## Calculated values of ionisation energy and mean nearest-neighbour distance for films with (110) faces that contain silicon

For 10 films with (110) faces that contain silicon, the following table gives the ionisation energy and mean nearest-neighbour distance. These values come from calculations with PBE, carried out in VASP.

```
crystal,crystal structure,film,ionisation energy (eV),mean nearest-neighbour distance (Å)
ZrSiO4(110),F-43m,11.7 Å,5.530,1.683
Y2Si2SeO6(110),–,"11 Å, Se at the surface",6.448,1.787
Y2Si2O7(110),–,"11 Å, O at the surface",6.307,1.749
SiGeO4(110),C222_1,10.2 Å,8.359,1.668
VCoSi(110),half-Heusler,9.6 Å,4.431,2.285
CoMoSi(110),–,"8 Å, Co at the surface",4.737,2.322
In2Si2O7(110),C2/m,5.2 Å,7.218,1.736
SnSiO4(110),I4_1/amd,9.3 Å,7.886,1.737
ZrPtSi(110),half-Heusler,10.8 Å,3.863,2.571
ZnSiP2(110),I-42d,9.6 Å,5.577,2.264
```

The two ends of the table in mean nearest-neighbour distance are ZrPtSi(110), with 2.571 Å, and SiGeO4(110), with 1.668 Å, the former having the largest mean nearest-neighbour distance and the latter the smallest mean nearest-neighbour distance. Crystals with a higher ionisation energy tend to have a smaller mean nearest-neighbour distance, although this is a tendency rather than a strict rule.

Compare Y2Si2SeO6(110) with ZrSiO4(110): Y2Si2SeO6(110) has the higher ionisation energy, 6.448 eV against 5.530 eV, while its mean nearest-neighbour distance of 1.787 Å is larger than the 1.683 Å of ZrSiO4(110). Although ZrSiO4(110) and ZnSiP2(110) hardly differ in ionisation energy (5.530 eV and 5.577 eV), they are clearly apart in mean nearest-neighbour distance, the values being 1.683 Å for ZrSiO4(110) and 2.264 Å for ZnSiP2(110).